Computed effective electron mass and minimum direct gap for crystals that contain selenium

I calculated the effective electron mass and minimum direct gap of 14 crystals that contain selenium with r2SCAN in GPAW, and the table below lists the results. The structures are not relaxed at this level. I took them from an r2SCAN+D3(BJ) relaxation done beforehand. Unlike the other columns, the mean atomic mass is not computed but read off the formula.

| crystal | structure | electron mass (mₑ) | minimum direct gap (eV) | mean atomic mass (u) |
|---|---|---|---|---|
| Al2Ga6TeSe7 | P3m1 | 0.464 | 1.1 | 72 |
| WSeS | P-3m1 | 0.536 | 1.8 | 98 |
| Ga2TeSe | P3m1 | 0.142 | 0.9 | 87 |
| SeO2 | Aea2 | 1.278 | 2.3 | 37 |
| WSeS | P6_3mc | 0.514 | 1.8 | 98 |
| Al2TeSe | P3m1 | 0.652 | 1.9 | 65 |
| Mo2SeS3 | Pm | 0.699 | 1.6 | 61 |
| Sn4TeSe4S3 | P3m1 | 0.389 | 1.0 | 85 |
| NbSeSBr2 | C2/m | 1.345 | 1.2 | 73 |
| HfSe2 | CdI2 type | 0.485 | 1.8 | 112 |
| Zr2HfSe6 | R-3 | 0.508 | 1.4 | 93 |
| Ga2In2Se3S | Cm | 0.141 | 1.1 | 80 |
| GaSe | R3m | 0.145 | 1.5 | 74 |
| Sb4Se3S3 | Pm | 0.390 | 1.2 | 82 |

- The minimum direct gap runs from 0.9 eV for Ga2TeSe up to 2.3 eV for SeO2.
- I see a tendency for the minimum direct gap to be larger where the effective electron mass is larger.
- I note NbSeSBr2 as an exception. Against HfSe2, it has the larger effective electron mass (1.345 mₑ against 0.485 mₑ), while its minimum direct gap is smaller (1.2 eV against 1.8 eV).
- Al2Ga6TeSe7 and GaSe also go against the trend. Al2Ga6TeSe7 has the larger effective electron mass of the two (0.464 mₑ against 0.145 mₑ), but its minimum direct gap is smaller than that of GaSe (1.1 eV against 1.5 eV).
- The 4 crystals that contain gallium have a mean minimum direct gap of 1.2 eV, the others one of 1.6 eV.